### Crystals of three elements: density, elastic constant C13, mean nearest-neighbour distance and elastic constant C33

For this part of the report, 11 crystals of three elements were calculated with r2SCAN in the unnamed code, and their density, elastic constant C13, mean nearest-neighbour distance and elastic constant C33 are given in the table.

```
crystal  structure  density (g/cm³)  C13 (GPa)  mean nearest-neighbour distance (Å)  C33 (GPa)
ZrTiAg      P4/nmm              7.2       84.7                                2.857        185
NaMgAs      P4/nmm              3.0       20.4                                2.774         69
Mg2TeSe        R3m              3.5       27.5                                2.634         73
GaCuAg        P3m1              8.9       73.7                                2.613        178
LiAgS       I4/mmm              3.6       16.9                                2.372         52
HfTi3C4     P4/mmm              7.1      118.6                                2.151        527
ThAl4C4       I4/m              5.7       77.1                                2.065        400
NaCoO2        R-3m              5.1       76.5                                2.026        246
LiAg3O2       R-3m              6.2       70.7                                1.920         95
SrNiF6        R-3m              4.5       39.7                                1.884        160
PdSnH6         R-3              4.2        8.5                                1.710         57
```

The highest elastic constant C33 in the table was found for HfTi3C4, at 527 GPa, while the lowest elastic constant C33 was that of LiAgS, at 52 GPa. I found that a higher elastic constant C33 usually went together with a higher elastic constant C13. An exception to this was ThAl4C4: its elastic constant C33 (400 GPa) was higher than that of ZrTiAg (185 GPa), but its elastic constant C13 (77.1 GPa) was lower than that of ZrTiAg (84.7 GPa).